For 15 point defects in crystals that contain platinum, the outward shift of the neighbours and maximum shift of a host atom were calculated at the PBEsol level in VASP. The results are tabulated below.

```
crystal  crystal structure                                                                 defect  mean outward shift of neighbours (Å)  max. shift of a host atom (Å)
PdPt3S4               Fmmm                      Pd-on-Pt antisite (site 2 of 2), cell of 24 atoms                                   0.0                          0.013
Au3Pt           Cu3Au type                                    Au-on-Pt antisite, cell of 32 atoms                                   0.0                          0.013
AlPt5P              P4/mmm                                     Al-on-P antisite, cell of 28 atoms                                   0.0                          0.041
PdPt                P4/mmm  Pt vacancy, −0.5% biaxial strain in the (001) plane, cell of 31 atoms                                   0.0                          0.062
PtMo3                Pm-3n                                    Pt-on-Mo antisite, cell of 32 atoms                                   0.0                          0.070
Cu6PtRh              P-6m2                      Pt-on-Cu antisite (site 1 of 2), cell of 24 atoms                                   0.0                          0.072
LiMgPt4                P-6      Mg-on-Pt antisite (next to 2 Li, 2 Mg and 8 Pt), cell of 36 atoms                                   0.0                          0.088
Pt2Si               I4/mmm                                    Pt-on-Si antisite, cell of 24 atoms                                   0.1                          0.133
PtS               P4_2/mmc  Pt vacancy, +1.5% biaxial strain in the (001) plane, cell of 31 atoms                                   0.0                          0.134
K2PtCl4             P4/mmm                                            K vacancy, cell of 27 atoms                                   0.1                          0.147
Al6Pt6W                 Cm                             Al vacancy (site 4 of 4), cell of 25 atoms                                   0.0                          0.176
Pt2Sn3            P6_3/mmc                             Sn vacancy (6-fold site), cell of 29 atoms                                   0.2                          0.213
PtTeSe                P3m1                                           Se vacancy, cell of 26 atoms                                   0.1                          0.220
Cu2Pt               I4/mmm                                    Pt-on-Cu antisite, cell of 27 atoms                                   0.0                          0.269
Pt2Ge                P-62m                             Ge vacancy (site 1 of 2), cell of 26 atoms                                  -0.1                          0.608
```

The data showed no consistent trend between the maximum shift of a host atom and the outward shift of the neighbours.